## Films with (110) faces: minimum direct gap, ionisation energy and electron affinity

For 10 films with (110) faces we give the minimum direct gap, ionisation energy and electron affinity. All values were computed with PBE+rVV10L using VASP. The crystal structures had previously been relaxed with PBE.

```
crystal       crystal structure                    film  minimum direct gap (eV)  ionisation energy (eV)  electron affinity (eV)
GaSb(110)           zinc blende                  13.2 Å                      0.5                     4.5                    4.14
BAs(110)            zinc blende                  20.4 Å                      1.5                     5.1                    4.82
NaLaO2(110)            I4_1/amd                   8.5 Å                      1.6                     3.4                    1.82
BaSrO2(110)              P4/mmm                  10.9 Å                      1.8                     3.1                    1.29
NaAgCl2(110)                  –  8 Å, Ag at the surface                      2.4                     6.6                    4.42
K2IBr(110)               P4/mmm                   8.9 Å                      3.2                     5.2                    2.05
CsI(110)              CsCl type                   6.6 Å                      3.3                     5.0                    1.70
NaCl(110)             rock salt                  10.1 Å                      4.2                     6.2                    2.08
KNaCl2(110)                   –   8 Å, K at the surface                      4.3                     5.6                    1.33
NaLiCl2(110)                  –  8 Å, Li at the surface                      4.5                     6.9                    2.43
```

The minimum direct gap and the ionisation energy tend to rise together. The tendency does not hold for BaSrO2(110) and GaSb(110). Although BaSrO2(110) has the larger minimum direct gap of the two (1.8 eV, 0.5 eV), its ionisation energy of 3.1 eV is lower than the 4.5 eV of GaSb(110). Crystals that contain chlorine (4 of them) have an average ionisation energy of 6.3 eV, and the others one of 4.4 eV. NaLiCl2(110) has the highest ionisation energy in the table (6.9 eV) and BaSrO2(110) the lowest (3.1 eV).